### Crystals that contain silver: mean nearest-neighbour distance, formation energy and density

Each of the 12 crystals that contain silver below appears with its mean nearest-neighbour distance, formation energy and density, computed with PBEsol in VASP.

| crystal | mean nearest-neighbour distance (Å) | formation energy (eV/atom) | density (g/cm³) |
|---|---|---|---|
| In7Ag (P-6m2) | 3.204 | 0.05 | 7.76 |
| BaAg2Pb (R-3m) | 3.009 | -0.21 | 8.08 |
| In3Ag5Sn4 (Pmm2) | 3.006 | 0.03 | 8.73 |
| InAg6Si (P4/mmm) | 2.834 | 0.03 | 9.70 |
| Ag9Pd5 (P3m1) | 2.788 | 0.00 | 11.26 |
| InAgSe2 (I4_1/amd) | 2.774 | -0.32 | 7.27 |
| NaAl2AgTe4 (I-4) | 2.688 | -0.43 | 4.54 |
| Al2Cu2Ag (R-3m) | 2.587 | -0.05 | 6.82 |
| Ag3SBr (R3) | 2.548 | -0.17 | 6.84 |
| NiCu2Ag (R-3m) | 2.506 | 0.12 | 9.72 |
| TaAgS3 (R3c) | 2.352 | -0.57 | 6.53 |
| Ag4SeSO8 (F222) | 1.788 | -0.68 | 5.68 |

In general, a higher density goes with a higher formation energy in this table, though not in every case. One case against the tendency: Ag9Pd5, with a higher density than In7Ag (11.26 g/cm³ against 7.76 g/cm³), has a formation energy of 0.00 eV/atom, which is lower than the 0.05 eV/atom of In7Ag. An exception of the same kind is BaAg2Pb compared with Al2Cu2Ag. Here BaAg2Pb has the higher density (8.08 g/cm³ against 6.82 g/cm³ for Al2Cu2Ag), and its formation energy is nevertheless lower (-0.21 eV/atom against -0.05 eV/atom). At 11.26 g/cm³, the density of Ag9Pd5 is the highest in the table, while NaAl2AgTe4 has the lowest, 4.54 g/cm³.